Each row is one of 11 films with (010) faces that contain silicon. The columns hold density of states near the Fermi level and work function. The values come from r2SCAN calculations run in VASP 6.6.1. Before these calculations, all structures had been relaxed with PBEsol.

```
crystal	crystal structure	film	DOS within 0.2 eV of the Fermi level (states/eV per atom)	work function (eV)
LaSi(010)	Pnma	5.9 Å	0.983	2.96
Ta2NbW3Si3(010)	–	9 Å, Nb at the surface	0.807	3.84
HfTiSi4(010)	Amm2	3.6 Å	0.803	4.47
TiSi(010)	Cmmm	10.3 Å	0.633	3.65
TiTaSi2(010)	P-6m2	8.7 Å	0.628	3.53
ZrPtSi2(010)	Pmc2_1	13.8 Å	0.609	3.00
ZrTiSi4(010)	Amm2	7.2 Å	0.596	4.42
Mo2Si3Ge(010)	Amm2	4.6 Å	0.579	4.24
Si3GeSn6Pb2(010)	–	8 Å, Pb at the surface	0.432	4.08
PdPtSiGe(010)	P2_1/m	7.2 Å	0.403	4.77
NiSi(010)	Pmmn	9.8 Å	0.338	4.98
```

The density of states near the Fermi level ranges from 0.338 states/eV per atom for NiSi(010) to 0.983 states/eV per atom for LaSi(010). Crystals with a larger work function mostly have a lower density of states near the Fermi level. Ta2NbW3Si3(010) and ZrPtSi2(010) are one exception to this. The work function of Ta2NbW3Si3(010) is larger (3.84 eV against 3.00 eV). Its density of states near the Fermi level is higher (0.807 states/eV per atom against 0.609 states/eV per atom). The 3 crystals that contain germanium have a mean density of states near the Fermi level of 0.471 states/eV per atom. The others have a mean of 0.675 states/eV per atom. Compare LaSi(010) with ZrPtSi2(010). Their work functions nearly match, at 2.96 eV and 3.00 eV. Their densities of states near the Fermi level do not, at 0.983 states/eV per atom and 0.609 states/eV per atom.